We calculated the mean nearest-neighbour distance and density of states near the Fermi level of 13 crystals that contain tungsten with vdW-DF. The calculations were run in SIESTA 5.4.2. The results are in the table. The mean atomic mass is fixed by the formula. The calculations do not change it.

```
crystal            mean nearest-neighbour distance (Å)  DOS within 0.2 eV of the Fermi level (states/eV per atom)  mean atomic mass (u)
VWO5 (I4mm)                                     1.8423                                                       0.34                    45
NbWO5 (I4mm)                                    1.8948                                                       0.29                    51
RuWO5 (Amm2)                                    1.9102                                                       0.27                    52
TaWO5 (Amm2)                                    1.9421                                                       0.46                    64
WO2 (rutile)                                    1.9953                                                       0.32                    72
WN (wurtzite)                                   2.0213                                                       0.72                    99
ZrW3C4 (R-3m)                                   2.2259                                                       0.46                    86
NbWS4 (P-6m2)                                   2.4841                                                       0.48                    67
Ti2NiCu3W2 (I4mm)                               2.6170                                                       1.13                    89
TaVW2 (Pmmm)                                    2.7705                                                       0.97                   150
Nb3W4Mo (Cmm2)                                  2.7770                                                       0.64                   139
TaRuW2 (F-43m)                                  2.7776                                                       0.83                   162
NbW (Cmme)                                      2.7843                                                       0.67                   138
```

In the table, the density of states near the Fermi level ranges from 0.27 states/eV per atom for RuWO5 to 1.13 states/eV per atom for Ti2NiCu3W2. So Ti2NiCu3W2 has the highest density of states near the Fermi level and RuWO5 the lowest density of states near the Fermi level. In most cases, a higher density of states near the Fermi level goes with a higher mean atomic mass. There may be exceptions. Ti2NiCu3W2 and Nb3W4Mo go against this trend. The density of states near the Fermi level of Ti2NiCu3W2 is higher (1.13 states/eV per atom against 0.64 states/eV per atom). But its mean atomic mass is lower (89 u against 139 u). Taking only the 5 crystals that contain oxygen, the mean density of states near the Fermi level is 0.34 states/eV per atom. Taking all the others, it is 0.74 states/eV per atom.